## The Poisson's ratio, Debye temperature and longitudinal speed of sound of crystals that contain niobium

The table below lists the Poisson's ratio, Debye temperature and longitudinal speed of sound of 10 crystals that contain niobium, all calculated with SevenNet-0 in SevenNet 0.13.0.

```
crystal,Poisson's ratio,elastic Debye temperature (K),longitudinal speed of sound (km/s)
TaNbN2 (Pc),0.3034,537.25,6.766
LaYNb2O8 (C2),0.3454,365.36,5.361
TiTaNbAl9 (Cm),0.3970,310.92,5.625
Ta2NbC3 (Immm),0.3130,490.76,6.341
Nb4CN3 (Cmmm),0.3775,463.18,6.950
TaNb3N4 (Imm2),0.3603,467.72,6.631
Ta2Nb2WMoP6 (Amm2),0.3413,372.17,5.648
Nb2C (CdI2 type),0.3703,387.92,6.185
Ba2NbInO6 (Amm2),0.2801,383.57,5.192
Hf2Ti2NbC2N3 (Imm2),0.2969,561.69,7.000
```

In these crystals, a higher Debye temperature generally goes along with a higher longitudinal speed of sound. Comparing Ta2NbC3 with Nb4CN3 shows a departure from the tendency: Ta2NbC3 has the higher Debye temperature (490.76 K versus 463.18 K) but the lower longitudinal speed of sound (6.341 km/s versus 6.950 km/s).